I computed the volumes per atom for 12 crystals that contain magnesium with PBE+D3(BJ), using VASP 6.6.1, and collect the results in the following table. The mean atomic mass is not a result of my calculations. It follows directly from the formula.

| crystal | structure | mean atomic mass (u) | volume per atom (Å³) |
|---|---|---|---|
| MgS | P1 | 28 | 22.2 |
| MgS | zinc blende | 28 | 22.2 |
| MgF2 | rutile | 21 | 11.0 |
| MgC2 | P4_2/mnm | 16 | 12.6 |
| MgH2 | P4_2/mnm | 9 | 9.8 |
| MgTl | CsCl type | 114 | 23.7 |
| MgRh | CsCl type | 64 | 14.5 |
| MgAu | CsCl type | 111 | 17.1 |
| BaMgPF | P4/nmm | 53 | 21.9 |
| LaMg | CsCl type | 82 | 29.6 |
| Mg12H | P1 | 23 | 21.5 |
| MgH2 | rutile | 9 | 9.8 |

Split into two groups, the table gives a mean volume per atom of 13.7 Å³ for the 3 crystals that contain hydrogen and 19.4 Å³ for all others. Crystals with a higher mean atomic mass mostly have a larger volume per atom as well.

I note an exception in MgAu and MgS (P1): MgAu has the higher mean atomic mass (111 u, against 28 u for MgS (P1)), while its volume per atom of 17.1 Å³ is smaller than the 22.2 Å³ of MgS (P1). Comparing MgRh with MgS (zinc blende) gives another exception: although MgRh has the higher mean atomic mass, 64 u against 28 u, its volume per atom (14.5 Å³) is smaller than that of MgS (zinc blende) (22.2 Å³).